Computed work function and density of states near the Fermi level in single layers that contain selenium

In this table you will find 8 single layers that contain selenium. I computed their work function and density of states near the Fermi level with LDA, running Quantum ESPRESSO 7.5.

\begin{tabular}{lrr}
\hline
crystal & work function (eV) & DOS within 0.2 eV of the Fermi level (states/eV per atom) \\
\hline
VSnSe4 & 5.619 & 0.367 \\
NbSnSe4 & 5.540 & 0.376 \\
TaSnSe4 & 5.524 & 0.420 \\
TaNbPdSe6 & 5.351 & 0.193 \\
WSnSe4 & 5.310 & 0.453 \\
Ta3VSe8 & 5.057 & 0.455 \\
Ta3CrSe8 & 5.019 & 0.322 \\
Ta3MoSe8 & 5.008 & 0.234 \\
\hline
\end{tabular}

I find the largest work function for VSnSe4, at 5.619 eV, and the smallest for Ta3MoSe8, at 5.008 eV. Here work function and density of states near the Fermi level do not follow each other in any obvious way. The mean work function is 5.498 eV for the 4 crystals that contain tin and 5.109 eV for all others.